This table lists the volume per atom, density of states near the Fermi level and density of 17 crystals that contain silver, calculated with PBE in the unnamed plane-wave code. Mean atomic masses are derived from the formulas and do not depend on the calculations.

```
crystal              volume per atom (Å³)  DOS within 0.2 eV of the Fermi level (states/eV per atom)  mean atomic mass (u)  density (g/cm³)
AgMo (CsCl type)                    16.71                                                       1.41                101.91             10.1
TiAgGe (P-62m)                      17.05                                                       0.84                 76.12              7.4
CaLa2CdAg4 (P4/mmm)                 25.33                                                       0.80                107.72              7.1
LiLa2MgAg4 (P4/mmm)                 23.99                                                       0.80                 92.57              6.4
CoAgGe2 (Pmn2_1)                    16.79                                                       0.52                 78.02              7.7
GaNiAgPd (Cm)                       14.79                                                       0.51                 85.68              9.6
AgAu2Sb2 (I4/mmm)                   23.49                                                       0.48                149.07             10.5
CuAgSn8 (C222)                      25.58                                                       0.44                112.11              7.3
Ag3Sn4 (Amm2)                       23.63                                                       0.39                114.06              8.0
InCuAgSn (Pm)                       21.06                                                       0.37                101.24              8.0
NiCu3Ag2Sn2 (R3m)                   16.10                                                       0.35                 87.81              9.1
In3Cu2Ag5 (Pm)                      19.21                                                       0.33                101.09              8.7
CaLaAg4Ge4 (C2/m)                   21.17                                                       0.32                 90.10              7.1
NaAg4Sb2 (R-3m)                     23.35                                                       0.30                 99.71              7.1
CuAg5Sn2 (Pmm2)                     18.68                                                       0.29                105.04              9.3
Ag3Sb (Pmmn)                        19.91                                                       0.25                111.34              9.3
ZnCd2Ag (Heusler)                   19.08                                                       0.24                 99.52              8.7
```

- The density of states near the Fermi level ranges from 0.24 states/eV per atom for ZnCd2Ag to 1.41 states/eV per atom for AgMo.
- In this table, the mean atomic mass and the density of states near the Fermi level show no clear relation.
- AgMo and In3Cu2Ag5 differ little in the mean atomic mass, at 101.91 u and 101.09 u, but their density of states near the Fermi level, 1.41 states/eV per atom and 0.33 states/eV per atom, is distinctly different.